## Calculated net spin moments per atom of crystals of four elements

For 16 crystals of four elements, net spin moments per atom were calculated with r2SCAN, using VASP 6.6.1. The crystal structures were relaxed beforehand with PBE+U. Mean atomic masses come from the formulas, not from the calculations.

```
crystal	mean atomic mass (u)	net moment per atom (μB)
NaFeBO3 (C2/c)	23	0.00
CaCoSi2O6 (C2/c)	25	0.30
SrCrBO4 (Ccc2)	31	0.43
Na2Fe2Ge2O7 (Ama2)	32	0.00
NaMnRhF6 (P4_2nm)	33	0.00
Na2CoSnO4 (Pc)	36	0.38
BaSr4Mn5O15 (R-3m)	40	0.63
Cs2KMn3F9 (R3m)	43	0.33
NaHf2CoF11 (C2/m)	43	0.20
LiTaVO4 (P4_322)	43	0.00
KFeTe2O6 (P6_3mc)	45	0.50
Ni2BiAsO6 (Cmcm)	50	0.00
CsNiSn3O8 (Cm)	52	0.08
NiBiAsO5 (P-1)	53	0.00
Ba4CoMoO8 (Cmmm)	59	0.00
Nb3VPt4O13 (R3m)	63	0.10
```

In this table the net spin moment per atom and the mean atomic mass show no clear relation. Mean net spin moment per atom: 0.03 μB for the 3 crystals that contain nickel, 0.22 μB for the rest.